Maximum shift of a host atom, density of states near the Fermi level and outward shift of the neighbours for a set of point defects in crystals that contain palladium

r2SCAN calculations performed in VASP 6.6.1 provide the maximum shift of a host atom, density of states near the Fermi level and outward shift of the neighbours of the 19 point defects in crystals that contain palladium collected here.

\begin{tabular}{lrrrrr}
\hline
crystal & crystal structure & defect & max. shift of a host atom (Å) & DOS within 0.4 eV of the Fermi level (states/eV per atom) & mean outward shift of neighbours (Å) \\
\hline
PdF3 & R-3c & Pd vacancy, cell of 31 atoms & 0.24 & 0.7 & 0.224 \\
TiPd5Si & P4/mmm & Pd-on-Si antisite, cell of 28 atoms & 0.10 & 0.3 & 0.100 \\
Al3Pd2 & P-3m1 & Al-on-Pd antisite, cell of 30 atoms & 0.18 & 0.2 & 0.051 \\
PdSe2 & Pa-3 & Pd-on-Se antisite, cell of 24 atoms & 0.15 & 0.6 & 0.040 \\
BaPd2 & cubic Laves & Pd vacancy, cell of 23 atoms & 0.06 & 0.2 & 0.036 \\
YAlPd & P-62m & Pd vacancy (next to 3 Al and 6 Y), cell of 26 atoms & 0.13 & 0.6 & 0.026 \\
Y2Pd2Pb & P4/mbm & Pb vacancy, cell of 29 atoms & 0.11 & 0.5 & -0.011 \\
CdPd5As & P4/mmm & Pd vacancy (12-fold site), cell of 27 atoms & 0.06 & 0.3 & -0.019 \\
CaPd2P2 & I4/mmm & Pd vacancy, cell of 24 atoms & 0.07 & 0.4 & -0.019 \\
MgPd & CsCl type & Pd vacancy, cell of 31 atoms & 0.04 & 0.3 & -0.034 \\
Lu2Pd2Pb & P4/mbm & Lu vacancy, cell of 29 atoms & 0.14 & 0.5 & -0.040 \\
ZnPd6Pb & P4/mmm & Pd-on-Pb antisite, cell of 32 atoms & 0.06 & 0.8 & -0.045 \\
Zn3Pd & P-6m2 & Zn vacancy (next to 3 Pd and 9 Zn), cell of 35 atoms & 0.07 & 0.3 & -0.047 \\
Pd & P6\_3/mmc & Pd vacancy (site 2 of 2), cell of 35 atoms & 0.05 & 1.7 & -0.051 \\
Pd6Si2Ge & P-62m & Pd vacancy (4-fold site), cell of 26 atoms & 0.34 & 0.2 & -0.074 \\
Pd2As & P-62m & As vacancy (site 2 of 2), cell of 26 atoms & 0.22 & 0.4 & -0.075 \\
MnPd & CsCl type & Pd vacancy, cell of 31 atoms & 0.08 & 0.5 & -0.080 \\
LiPd2Sn & Heusler & Pd vacancy, cell of 31 atoms & 0.14 & 0.4 & -0.096 \\
Mg4Pd3 & R-3 & Mg vacancy (next to 2 Mg and 6 Pd), cell of 27 atoms & 2.46 & 0.4 & -0.310 \\
\hline
\end{tabular}

Neither a rising nor a falling trend of the outward shift of the neighbours with the maximum shift of a host atom can be identified in these data. No crystal in the table exceeds the maximum shift of a host atom of the Mg vacancy in Mg4Pd3 (2.46 Å), and none falls below that of the Pd vacancy in MgPd (0.04 Å).